For each of 12 point defects in crystals that contain carbon, we calculated the change in volume per atom and density of states near the Fermi level with PBEsol, using GPAW.

| crystal | crystal structure | defect | change in volume (%) | DOS within 0.4 eV of the Fermi level (states/eV per atom) |
|---|---|---|---|---|
| Ge7C | P-43m | Si-doped, cell of 32 atoms | 3.08 | 0.075 |
| Si3C | Pmn2_1 | N-doped, cell of 32 atoms | -0.29 | 0.167 |
| Si5C | P-6m2 | Sb-doped, cell of 36 atoms | 2.09 | 0.184 |
| Ge7SnC4 | P3m1 | 25% P | 11.02 | 0.279 |
| ZrTa2C3 | P-3m1 | W-doped, cell of 24 atoms | -0.67 | 0.310 |
| NbGeC2 | P3m1 | 25% Ta | 0.06 | 0.316 |
| MoC | WC type | 12.5% Fe | -2.58 | 0.317 |
| ZrTaAlC | P-6m2 | 25% Hf | -0.46 | 0.336 |
| TiNbAlC | P-6m2 | 12.5% Sn | 0.79 | 0.351 |
| NbSiC2 | R3m | 14.3% Al | 1.03 | 0.373 |
| TaMoC2 | P-6m2 | 25% Nb | -0.06 | 0.491 |
| ZrTi2C | P6_3/mmc | 25% P | 4.09 | 0.900 |

We see no consistent pattern linking density of states near the Fermi level to change in volume per atom among these crystals. For the other crystals the mean density of states near the Fermi level is 0.284 states/eV per atom, whereas the 3 crystals that contain zirconium average 0.515 states/eV per atom. Si-doped Ge7C and ZrTi2C with 25% P mark the lower and upper limits of the density of states near the Fermi level, with 0.075 states/eV per atom and 0.900 states/eV per atom respectively.